**Volume per atom and density of states near the Fermi level of crystals of space group Cm that contain selenium**

The table contains 8 crystals of space group Cm that contain selenium together with their volume per atom and density of states near the Fermi level, which were calculated with PBE+D3(BJ) in the unnamed code.

| crystal | volume per atom (Å³) | DOS within 0.2 eV of the Fermi level (states/eV per atom) |
|---|---|---|
| ZrTiSnSe6 | 23.7 | 0.22 |
| NbWSe4 | 20.2 | 0.50 |
| Pt3Te4Se2 | 22.7 | 0.35 |
| ReWSe4 | 19.7 | 0.38 |
| TiNbSnSe6 | 22.5 | 0.34 |
| NbWSe2S2 | 19.1 | 0.49 |
| TaSn2SeS5 | 22.9 | 0.22 |
| TaSn2Se3S3 | 23.3 | 0.22 |

The volume per atom ranged from 19.1 Å³ for NbWSe2S2 to 23.7 Å³ for ZrTiSnSe6. Crystals with a larger volume per atom tended to have a lower density of states near the Fermi level. The trend was broken by NbWSe4 and ReWSe4: although the volume per atom of NbWSe4 (20.2 Å³) was larger than that of ReWSe4 (19.7 Å³), its density of states near the Fermi level (0.50 states/eV per atom) was higher than that of ReWSe4 (0.38 states/eV per atom). For the 3 crystals that contain tungsten, the mean volume per atom came to 19.7 Å³, compared with 23.0 Å³ for all the others.